Below are calculated effective hole mass and band gap for 8 crystals that contain rubidium. The values come from PBE calculations run in FLEUR. The crystal structures had been relaxed beforehand with PBEsol. No calculation is involved in the mean atomic mass. It is fixed by the formula.

<table>
<tr><th>crystal</th><th>hole mass (mₑ)</th><th>mean atomic mass (u)</th><th>band gap (eV)</th></tr>
<tr><td>CsRbGe2Cl6 (P4/mmm)</td><td>0.1</td><td>57.6</td><td>0.6</td></tr>
<tr><td>RbK2Au3Sb2 (R3m)</td><td>0.4</td><td>124.8</td><td>1.0</td></tr>
<tr><td>RbLuS2 (R-3m)</td><td>0.5</td><td>81.1</td><td>2.2</td></tr>
<tr><td>Cs2RbI3 (P-3m1)</td><td>0.9</td><td>122.0</td><td>3.8</td></tr>
<tr><td>RbTlO (P4/nmm)</td><td>1.0</td><td>101.9</td><td>0.8</td></tr>
<tr><td>CsRbI2 (P-3m1)</td><td>1.2</td><td>118.0</td><td>3.9</td></tr>
<tr><td>Rb4HCl3 (P4/mmm)</td><td>1.9</td><td>56.2</td><td>3.3</td></tr>
<tr><td>Rb2KBiF6 (Fm-3m)</td><td>2.0</td><td>53.3</td><td>4.8</td></tr>
</table>

A larger band gap mostly goes with a larger effective hole mass. RbLuS2 and RbTlO do not follow this: RbLuS2 has the larger band gap (2.2 eV against 0.8 eV), but its effective hole mass is smaller (0.5 mₑ against 1.0 mₑ).